For 16 crystals of space group P3m1, the effective electron mass and density were calculated with r2SCAN in VASP 6.6.1, and the results are collected below. The mean atomic mass needs no calculation of the crystal, since it follows from the formula alone.

```
crystal,electron mass (mₑ),mean atomic mass (u),density (g/cm³)
ZnHgSeS,0.07,94.3,6.422
Mg3Hg3Te5Se,0.07,116.0,5.762
CaHfS3,0.95,62.9,4.752
Ga3InAs4,0.03,78.0,5.353
MgInBiH6,0.50,39.4,4.306
NaAgCl2,0.43,50.4,3.885
CdZnS2,0.18,60.5,4.476
ScIn2N3,0.17,52.8,5.754
NaAgF2,0.68,42.2,5.301
YAlN2,0.26,36.0,4.192
Sc4InBN6,0.32,32.5,3.999
Mg3Zn2CdTe6,0.14,90.1,4.639
SiGeSn4O8,1.06,50.3,5.157
Zn3Cd2HgS6,0.16,67.8,5.006
Al5In3As8,0.10,67.4,4.500
Ge5SnTeSe5,0.26,83.7,5.541
```

The density ranges from 3.885 g/cm³ for NaAgCl2 up to 6.422 g/cm³ for ZnHgSeS. On the whole, the mean atomic mass is higher where the density is higher, although the rule is not strict.

Not every pair fits, however. Compared with Mg3Zn2CdTe6, ScIn2N3 has the higher density, 5.754 g/cm³ against 4.639 g/cm³, and still its mean atomic mass of 52.8 u is lower than the 90.1 u of Mg3Zn2CdTe6. The atoms of Mg3Zn2CdTe6 are heavier than those of ScIn2N3, yet Mg3Zn2CdTe6 is the less dense crystal. The reason is its volume per atom of 32.26 Å³, compared with 15.23 Å³ for ScIn2N3, since density is the mean atomic mass divided by this volume. Averaged over the 3 crystals that contain selenium, the density comes to 5.908 g/cm³. For the remaining crystals the mean is 4.717 g/cm³. Although the density of Ga3InAs4 (5.353 g/cm³) is close to that of NaAgF2 (5.301 g/cm³), their mean atomic masses differ clearly: 78.0 u against 42.2 u.